Mean nearest-neighbour distance and density of crystals that contain phosphorus

Values of mean nearest-neighbour distance and density for 7 crystals that contain phosphorus are given below. They were calculated with the unnamed code at the PBE0 level. Unlike the other columns, the mean atomic mass follows directly from the formula.

| crystal | structure | mean nearest-neighbour distance (Å) | mean atomic mass (u) | density (g/cm³) |
|---|---|---|---|---|
| InPF6 | R-3 | 1.800 | 32.5 | 3.37 |
| ZnGeP2 | I-42d | 2.342 | 50.0 | 4.14 |
| AlGa3P4 | R3m | 2.365 | 45.0 | 3.67 |
| Zn2GePbP4 | I-4 | 2.385 | 66.8 | 5.06 |
| CdGeP2 | I-42d | 2.392 | 61.7 | 4.57 |
| ZnPbP2 | I-42d | 2.448 | 83.6 | 5.81 |
| Ga2In5P7 | R3m | 2.474 | 66.5 | 4.58 |

Ranking the crystals by mean atomic mass gives the same ranking as by density. For ZnPbP2 the density is 5.81 g/cm³, the highest value here. For InPF6 it is 3.37 g/cm³, the lowest value.